### Table of band gap, electron affinity and ionisation energy for films that contain phosphorus

This page collects the calculated band gap, electron affinity and ionisation energy of 8 films that contain phosphorus, obtained with PBEsol in GPAW 26.7.0. All crystal structures had been relaxed with another method, LDA, before these runs.

```
crystal          crystal structure                   film  band gap (eV)  electron affinity (eV)  ionisation energy (eV)
InCuPI(11-20)                  R3m                 10.3 Å          0.892                    3.82                    4.72
Ga2SbP(11-20)                  R3m                  8.1 Å          0.869                    3.93                    4.80
AlInSbP(11-20)                 R3m                  8.4 Å          0.916                    3.95                    4.86
Al2AsP(11-20)                 P3m1                  9.8 Å          1.634                    3.97                    5.60
GaAlP2(11-20)                 P3m1                  9.6 Å          1.612                    4.03                    5.64
Ga2AsP(11-20)                  R3m                  7.8 Å          0.999                    4.17                    5.16
Si15P2N18(0001)                  –  7 Å, P at the surface          1.327                    4.30                    5.62
Al2GaP3(11-20)                P3m1                  7.7 Å          1.265                    4.30                    5.57
```

The ionisation energy ranges from 4.72 eV for InCuPI(11-20) to 5.64 eV for GaAlP2(11-20). Band gap and ionisation energy mostly rise together: a larger band gap usually means a higher ionisation energy.

Not all crystals follow this. InCuPI(11-20) has a larger band gap than Ga2SbP(11-20) (0.892 eV against 0.869 eV) but a lower ionisation energy (4.72 eV against 4.80 eV). The 4 crystals that contain aluminium have a mean ionisation energy of 5.42 eV, the others one of 5.08 eV.